VASP 6.6.1 calculations at the PBEsol level supplied the density of states near the Fermi level, work function, mean nearest-neighbour distance and surface energy of the 8 films that contain platinum collected here.

| crystal | crystal structure | film | DOS within 0.2 eV of the Fermi level (states/eV per atom) | work function (eV) | mean nearest-neighbour distance (Å) | surface energy (J/m²) |
|---|---|---|---|---|---|---|
| Zr4ZnPt(100) | C2/m | 21.7 Å | 1.04 | 4.1 | 2.8242 | 2.19 |
| PtIr4(110) | I4/m | 12.9 Å | 1.14 | 5.2 | 2.6405 | 3.34 |
| Pt4Ru(001) | Immm | 6.9 Å | 1.10 | 4.8 | 2.6397 | 2.12 |
| LaPtGe(110) | I4_1md | 4.5 Å | 0.51 | 3.0 | 2.5531 | 1.11 |
| NiCu2Pt(110) | Pmm2 | 6.3 Å | 1.34 | 5.3 | 2.5122 | 1.84 |
| CoNi2Pt3(110) | P4/mmm | 3.8 Å | 1.47 | 5.5 | 2.4956 | 2.46 |
| Pt2Te2SeS(11-20) | P3m1 | 7.8 Å | 0.60 | 5.1 | 2.4684 | 1.01 |
| Al2CoPt(001) | P2_1 | 14.2 Å | 0.65 | 4.7 | 2.4202 | 2.40 |

Of all the crystals listed, CoNi2Pt3(110) has the highest density of states near the Fermi level (1.47 states/eV per atom) and LaPtGe(110) the lowest density of states near the Fermi level (0.51 states/eV per atom). In most rows, work function and density of states near the Fermi level move together: a larger work function usually comes with a higher density of states near the Fermi level. Pt2Te2SeS(11-20) and Zr4ZnPt(100) do not fit the pattern. The work function of Pt2Te2SeS(11-20), 5.1 eV, is larger than that of Zr4ZnPt(100), 4.1 eV, but its density of states near the Fermi level is lower: 0.60 states/eV per atom versus 1.04 states/eV per atom.